## Table: density, volume per atom, band gap and elastic constant C44 of crystals of three elements

The table lists density, volume per atom, band gap and elastic constant C44 for 12 crystals of three elements, calculated with LDA in VASP.

\begin{tabular}{lrrrrr}
\hline
crystal & structure & density (g/cm³) & volume per atom (Å³) & band gap (eV) & C44 (GPa) \\
\hline
ZnSiN2 & R3m & 4.93 & 10.22 & 0.89 & 82.3 \\
LuYO3 & P3m1 & 8.38 & 12.36 & 4.30 & 100.8 \\
Fe3Co2Ni & P4/mmm & 9.01 & 10.57 & 0.00 & 136.6 \\
Li2CuBi & Heusler & 7.59 & 15.67 & 0.00 & 44.1 \\
ZrHfN2 & P4/mmm & 10.87 & 11.37 & 0.00 & 128.0 \\
CaZrO3 & P3m1 & 4.94 & 12.05 & 3.56 & 88.4 \\
LiZnP & half-Heusler & 3.88 & 14.72 & 1.10 & 65.1 \\
HfTi2Fe & P4/mmm & 9.14 & 14.99 & 0.00 & 49.3 \\
AlTlSe2 & I4/mcm & 6.64 & 24.33 & 0.20 & 17.7 \\
TaAl2Ni & I-4m2 & 8.67 & 14.07 & 0.00 & 57.5 \\
HfRhBi & half-Heusler & 13.02 & 20.84 & 0.51 & 57.4 \\
In4As3P & P-43m & 5.54 & 26.81 & 0.00 & 37.6 \\
\hline
\end{tabular}

Fe3Co2Ni has the highest elastic constant C44 (136.6 GPa), AlTlSe2 the lowest (17.7 GPa). The volume per atom tends to fall as the elastic constant C44 rises, with some exceptions. Not every pair follows this. For LuYO3 the elastic constant C44 is 100.8 GPa, for ZnSiN2 it is 82.3 GPa, yet the volume per atom of LuYO3, at 12.36 Å³, is larger than the 10.22 Å³ of ZnSiN2.